Table of degree of spin polarisation near the Fermi level and density of states near the Fermi level, calculated with LDA (VWN) in FLEUR MaX-R8.1, covering 7 crystals that contain nickel. All crystal structures had first been relaxed with r2SCAN. Unlike the other columns, the mean atomic mass follows from the formula alone.

\begin{tabular}{lrrrr}
\hline
crystal & structure & degree of spin polarisation (\%) & mean atomic mass (u) & DOS within 0.2 eV of the Fermi level (states/eV per atom) \\
\hline
Co6NiPt & Pmm2 & 62.9 & 75.9 & 1.0 \\
FeNiPt2 & P4/mmm & 55.8 & 126.2 & 1.0 \\
Co6NiPd & Pmm2 & 68.8 & 64.8 & 1.0 \\
Co6NiRh & Pmm2 & 42.4 & 64.4 & 1.1 \\
Co6NiRu & Pmm2 & 20.1 & 64.2 & 1.2 \\
Ni7Sb & Fm-3m & 48.5 & 66.6 & 1.4 \\
NiPt & P4/mmm & 33.7 & 126.9 & 1.7 \\
\hline
\end{tabular}

Where the density of states near the Fermi level is higher, the degree of spin polarisation near the Fermi level tends to be lower. Ni7Sb goes against this: its density of states near the Fermi level is higher than that of Co6NiRh (1.4 states/eV per atom against 1.1 states/eV per atom), yet its degree of spin polarisation near the Fermi level of 48.5 % is higher than the 42.4 % of Co6NiRh. Of all entries, Co6NiPd shows the highest degree of spin polarisation near the Fermi level (68.8 %) and Co6NiRu the lowest (20.1 %).